The band gaps of 7 crystals of space group I4_1/amd that contain oxygen were calculated with WC, using GPAW 26.7.0, and are collected in the table. The geometries used here come from relaxations with PBEsol. The mean atomic mass is fixed by the formula and is not an output of the calculations.

```
crystal  band gap (eV)  mean atomic mass (u)
ScNO4              3.4                    20
ScPO4              4.7                    23
LiFeO2             0.0                    24
ScAsO4             3.7                    31
ScSbO4             2.1                    38
BaCu2O2            1.3                    59
HfO2               4.2                    70
```

The band gap ranges from 0.0 eV for LiFeO2 to 4.7 eV for ScPO4. No consistent trend connects the mean atomic mass with the band gap in the table.

The mean band gap is 3.5 eV over the 4 crystals that contain scandium and 1.8 eV over the remainder. No monotonic trend in the band gap appears down the group in ScNO4 3.4 eV, ScPO4 4.7 eV, ScAsO4 3.7 eV, ScSbO4 2.1 eV.